For 17 crystals of space group Cmmm we have calculated the formation energy and maximum atomic spin moment with PBEsol, using GPAW, and the results are collected in the following table. One column stands apart: the mean atomic mass is fixed by the formula and is not a result of the calculations.

```
crystal    formation energy (eV/atom)  mean atomic mass (u)  max. spin moment of an atom (μB)
Mn4Zn5Ni                         0.06                 60.53                               2.7
FeCo3                            0.03                 58.16                               2.4
VSeO                            −1.40                 48.64                               1.3
AlGaFe4B4                       −0.36                 36.33                               1.2
NaMnF4                          −2.49                 25.65                               3.6
NiCuCl4                         −0.58                 44.01                               1.1
MnCo2Pt5                        −0.10                143.53                               3.4
MnFe2Ni5                        −0.02                 57.51                               2.6
MnZn6                            0.06                 63.89                               2.7
MnPd5                           −0.13                 97.84                               3.7
Mn3Zn2Ag                         0.25                 67.24                               3.2
Al3Fe5                          −0.26                 45.02                               2.0
MnCo2Pd5                         0.02                 88.11                               3.5
VCdO3                           −1.53                 42.27                               1.0
MnCo2Ni5                         0.00                 58.28                               2.7
VWO4                            −2.19                 49.80                               1.3
Fe14CoNi                         0.01                 56.22                               2.4
```

- The largest maximum atomic spin moment in the table belongs to MnPd5 (3.7 μB), the smallest to VCdO3 (1.0 μB).
- As a broad tendency, the crystals with the higher mean atomic mass are also those with the larger maximum atomic spin moment, but the tendency admits exceptions.
- Compare FeCo3 with NaMnF4. The mean atomic mass is 58.16 u for FeCo3 and 25.65 u for NaMnF4, so that of FeCo3 is higher. Even so, the maximum atomic spin moment of FeCo3, 2.4 μB, is smaller than that of NaMnF4, 3.6 μB.
- Consider the series MnCo2Ni5 2.7 μB, MnCo2Pd5 3.5 μB, MnCo2Pt5 3.4 μB. One element is replaced by the next one down its group, but the maximum atomic spin moment does not change in one direction throughout.